# Computed maximum atomic spin moment and gap between filled and empty levels for a set of point defects in crystals that contain nitrogen

We calculated the maximum atomic spin moment and gap between filled and empty levels of 9 point defects in crystals that contain nitrogen with PBE0, using the unnamed code, and collect the results in the table below. The structures entering the calculations were taken from an earlier relaxation with PBE.

```json
[
  {"crystal": "Sc3InN4", "crystal structure": "Pmm2", "defect": "Mn-doped, +2% biaxial strain in the (001) plane, cell of 32 atoms", "max. spin moment of an atom (μB)": 3.50, "gap between filled and empty levels (eV)": 2.3},
  {"crystal": "GaAlN2", "crystal structure": "P3m1", "defect": "12.5% Mn, +2% biaxial strain in the (0001) plane", "max. spin moment of an atom (μB)": 3.29, "gap between filled and empty levels (eV)": 2.1},
  {"crystal": "Si5GeN8", "crystal structure": "I-4", "defect": "Si vacancy (site 1 of 2), cell of 27 atoms", "max. spin moment of an atom (μB)": 0.53, "gap between filled and empty levels (eV)": 2.2},
  {"crystal": "TaAlN2O", "crystal structure": "Cc", "defect": "Ti-doped, cell of 30 atoms", "max. spin moment of an atom (μB)": 0.59, "gap between filled and empty levels (eV)": 2.2},
  {"crystal": "Al2Ga3In3N8", "crystal structure": "Cm", "defect": "Hg-doped, cell of 32 atoms", "max. spin moment of an atom (μB)": 0.24, "gap between filled and empty levels (eV)": 0.0},
  {"crystal": "YSc2In2N5", "crystal structure": "Immm", "defect": "4% Si", "max. spin moment of an atom (μB)": 0.25, "gap between filled and empty levels (eV)": 1.5},
  {"crystal": "AlN", "crystal structure": "zinc blende", "defect": "Si-doped, cell of 54 atoms", "max. spin moment of an atom (μB)": 0.20, "gap between filled and empty levels (eV)": 0.0},
  {"crystal": "AlGaIn2N4", "crystal structure": "P3m1", "defect": "Al vacancy, cell of 31 atoms", "max. spin moment of an atom (μB)": 0.66, "gap between filled and empty levels (eV)": 1.8},
  {"crystal": "ScInN2", "crystal structure": "P4/mmm", "defect": "Sc vacancy, cell of 31 atoms", "max. spin moment of an atom (μB)": 0.17, "gap between filled and empty levels (eV)": 0.0}
]
```

The maximum atomic spin moment ranges from 0.17 μB for the Sc vacancy in ScInN2 to 3.50 μB for Mn-doped Sc3InN4. In general, the gap between filled and empty levels increases with the maximum atomic spin moment, so that a larger maximum atomic spin moment mostly goes along with a larger gap between filled and empty levels. Comparing the Al vacancy in AlGaIn2N4 and the Si vacancy in Si5GeN8 shows a deviation from this behaviour, since the Al vacancy in AlGaIn2N4 combines a larger maximum atomic spin moment (0.66 μB against 0.53 μB) with a gap between filled and empty levels that is smaller (1.8 eV against 2.2 eV).